### Computed band gap and ionisation energy across sheets that contain hafnium

We calculate band gap and ionisation energy for 9 sheets that contain hafnium with LDA, using SIESTA, and list them below. The geometries are those relaxed beforehand with r2SCAN+D3(BJ).

| crystal | form | band gap (eV) | ionisation energy (eV) |
|---|---|---|---|
| ZrHfTiS6 | 2 layers | 0.6 | 6.3 |
| Zr2HfTiSe8 | single layer | 0.2 | 5.8 |
| Zr2Hf3SeS9 | single layer | 0.9 | 6.3 |
| Zr2HfSnS8 | single layer | 0.8 | 6.6 |
| HfSeS | 3 layers | 0.5 | 5.9 |
| ZrHf2TiSe8 | 2 layers | 0.2 | 5.8 |
| ZrHfS4 | 3 layers | 1.0 | 6.6 |
| Hf4TiSe10 | single layer | 0.1 | 5.7 |
| ZrHf4Se10 | 2 layers | 0.5 | 5.9 |

Sorting by ionisation energy roughly sorts by band gap too: the higher the ionisation energy, the larger the band gap, on the whole. Compare Zr2HfSnS8 with Zr2Hf3SeS9: the ionisation energy of Zr2HfSnS8 is higher at 6.6 eV (against 6.3 eV), but its band gap of 0.8 eV is smaller than the 0.9 eV of Zr2Hf3SeS9. Of all entries, Hf4TiSe10 shows the smallest band gap, 0.1 eV, and ZrHfS4 the largest band gap, 1.0 eV.